Table of defect formation energy and density of states near the Fermi level for hafnium vacancies in crystals that contain nitrogen

Scope: 10 hafnium vacancies in crystals that contain nitrogen. Quantities: defect formation energy and density of states near the Fermi level. Method: PBEsol, run in Quantum ESPRESSO.

```
crystal     crystal structure                                                                  defect  defect formation energy (eV)  DOS within 0.4 eV of the Fermi level (states/eV per atom)
Hf2Ti4C3N3                 Cm                      Hf vacancy (next to 2 C and 4 N), cell of 35 atoms                         5.423                                                       0.24
Hf3InN4                 Pm-3m                                            Hf vacancy, cell of 31 atoms                         2.164                                                       0.19
HfNb3N4                 P-6m2                                            Hf vacancy, cell of 31 atoms                         2.179                                                       0.25
HfN                 NiAs type    Hf vacancy, +1% biaxial strain in the (0001) plane, cell of 35 atoms                         3.950                                                       0.24
ZrHf7C4N4                Fmm2                              Hf vacancy (site 4 of 5), cell of 31 atoms                         5.362                                                       0.16
HfTi3CN3                  R3m  Hf vacancy, +4.5% biaxial strain in the (0001) plane, cell of 31 atoms                         3.963                                                       0.32
HfTi2N3                I4/mmm                                            Hf vacancy, cell of 29 atoms                         3.456                                                       0.33
HfTi2CN2                 Imm2                                            Hf vacancy, cell of 29 atoms                         5.202                                                       0.28
ZrHfTiN3                 I4mm                                            Hf vacancy, cell of 29 atoms                         3.045                                                       0.29
Hf2Ti2CN3                 R3m                              Hf vacancy (next to 6 N), cell of 31 atoms                         3.525                                                       0.29
```

The density of states near the Fermi level ranges from 0.16 states/eV per atom for the Hf vacancy in ZrHf7C4N4 to 0.33 states/eV per atom for the Hf vacancy in HfTi2N3. No clear relation between the density of states near the Fermi level and the defect formation energy is apparent in these data. Mean density of states near the Fermi level: 0.29 states/eV per atom for the 6 crystals that contain titanium, 0.21 states/eV per atom for the rest.